The table below lists the net spin moments per atom of 8 crystals of three elements, calculated with r2SCAN in VASP. The crystal structures used in these calculations had previously been relaxed with LDA. The mean atomic mass listed in the table is not a result of the calculations but follows directly from the chemical formula.

```
crystal             net moment per atom (μB)  mean atomic mass (u)
CoNiO2 (Pmmm)                           0.00                    37
CdFeF4 (P4/mmm)                         0.00                    41
ZnCoO2 (P3m1)                           0.75                    39
InTlCo4 (P-6m2)                         1.04                    92
LaEuGe4 (P6/mmm)                        1.18                    97
MnCoSi (Pnma)                           1.23                    47
Fe5Ni2Pt3 (P2/m)                        1.72                    98
Mn2Fe5Co3 (P4/mmm)                      2.05                    57
```

In most cases, a higher mean atomic mass is accompanied by a larger net spin moment per atom. InTlCo4 departs from this tendency: its mean atomic mass is higher than that of MnCoSi (92 u against 47 u), yet its net spin moment per atom is smaller (1.04 μB against 1.23 μB). Another case of this kind concerns LaEuGe4 and Mn2Fe5Co3. Of the two, LaEuGe4 has the higher mean atomic mass, 97 u as opposed to 57 u, whereas its net spin moment per atom is smaller: 1.18 μB against 2.05 μB for Mn2Fe5Co3.